# Electron affinity, ionisation energy and band gap of single layers, a worked exercise

Consider the following 11 single layers. Their electron affinity, ionisation energy and band gap were calculated using GPAW 26.7.0 at the HSE06@PBE level, and the results are given in the table. All geometries were taken from earlier relaxations with PBE+D3(BJ).

| crystal | electron affinity (eV) | ionisation energy (eV) | band gap (eV) |
|---|---|---|---|
| Nb2O5 | 5.6 | 10.433 | 4.82 |
| ZnWO4 | 3.5 | 8.983 | 5.47 |
| Ge2CO2 | 5.4 | 8.485 | 3.05 |
| ZrS2 | 4.8 | 6.944 | 2.10 |
| HfSn3Se8 | 5.6 | 6.468 | 0.90 |
| Hf4PtSe2S8 | 4.7 | 6.320 | 1.61 |
| GeAsSe | 3.4 | 6.186 | 2.74 |
| WMo3S8 | 3.6 | 6.049 | 2.41 |
| HfSe2 | 4.6 | 5.912 | 1.31 |
| HfPtSe4 | 4.3 | 5.537 | 1.21 |
| LaBiS2O | 4.1 | 5.407 | 1.28 |

Crystals with a higher ionisation energy tend, on the whole, to have a larger band gap as well. This does not hold for every pair. Although the ionisation energy of HfSn3Se8 (6.468 eV) is higher than that of WMo3S8 (6.049 eV), the band gap of HfSn3Se8 is smaller: 0.90 eV against 2.41 eV. Likewise, ZrS2 has a higher ionisation energy than GeAsSe (6.944 eV and 6.186 eV respectively), while its band gap is smaller (2.10 eV and 2.74 eV). Splitting the table, the mean band gap is 3.65 eV for the 4 crystals that contain oxygen and 1.75 eV for the remaining ones.